Results for crystals of two elements: mean nearest-neighbour distance and Debye temperature

Calculated mean nearest-neighbour distance and Debye temperature for 9 crystals of two elements are tabulated here. Method: PBEsol, program: GPAW 26.7.0.

```
crystal,structure,mean nearest-neighbour distance (Å),elastic Debye temperature (K)
BaPd2,cubic Laves,2.968,226
WSe3,ReO3 type,2.444,249
GaBi,zinc blende,2.739,180
V2In,I4/mmm,2.610,453
Na2Tl,P6/mmm,3.163,134
Mg3Sb2,P-3m1,2.869,248
Fe3Au,Cu3Au type,2.635,352
Ge7C,P-43m,2.229,370
RbH,rock salt,2.959,203
```

The mean nearest-neighbour distance ranges from 2.229 Å for Ge7C to 3.163 Å for Na2Tl. As a rule, though not without exceptions, a crystal with a higher Debye temperature has a smaller mean nearest-neighbour distance. The comparison between BaPd2 and GaBi breaks the pattern. The Debye temperature is 226 K for BaPd2 and 180 K for GaBi, but the mean nearest-neighbour distance of BaPd2, 2.968 Å, is larger than the 2.739 Å found for GaBi.